## Computed longitudinal speed of sound and bulk modulus for a set of crystals of four elements

The table lists the longitudinal speed of sound and bulk modulus of 14 crystals of four elements, which I calculated with SevenNet-l3i5 in SevenNet. The mean atomic mass is taken from the formula and is not an output of the calculations.

| crystal | longitudinal speed of sound (km/s) | mean atomic mass (u) | bulk modulus (GPa) |
|---|---|---|---|
| ZnCdHgTe3 (Imm2) | 3.0 | 127 | 36.96 |
| AlGa2In2Sb5 (P1) | 3.3 | 100 | 35.35 |
| SrAl2GaAs (P3m1) | 4.2 | 57 | 49.48 |
| BaCaW2S6 (P4/mmm) | 4.8 | 74 | 95.77 |
| PbSbAsO6 (P-31c) | 5.0 | 56 | 99.22 |
| Zr2ZnNiGe2 (Immm) | 5.0 | 75 | 126.44 |
| TaSi3Ge2C2 (Pm) | 5.5 | 54 | 122.98 |
| GaInCu2O4 (P-3m1) | 5.7 | 47 | 140.33 |
| Hf2NbVN4 (C2/m) | 6.1 | 70 | 246.42 |
| YScIn2N4 (P1) | 6.5 | 52 | 164.95 |
| Mg4HfSnO8 (P2/m) | 6.5 | 37 | 130.70 |
| TiMo2SiC4 (P3m1) | 6.5 | 39 | 188.52 |
| HfTaNbC3 (I4mm) | 6.6 | 81 | 278.95 |
| TiTaNbC3 (Pm) | 7.7 | 60 | 293.00 |

The bulk modulus ranges from 35.35 GPa for AlGa2In2Sb5 to 293.00 GPa for TiTaNbC3. As a tendency, I see a higher longitudinal speed of sound in the crystals whose bulk modulus is higher. This does not hold for Hf2NbVN4 and YScIn2N4. With 246.42 GPa against 164.95 GPa, Hf2NbVN4 has the higher bulk modulus, yet its longitudinal speed of sound is lower: 6.1 km/s against 6.5 km/s.

Whether every crystal here can be made is not something these calculations show. Some of them exist only on paper.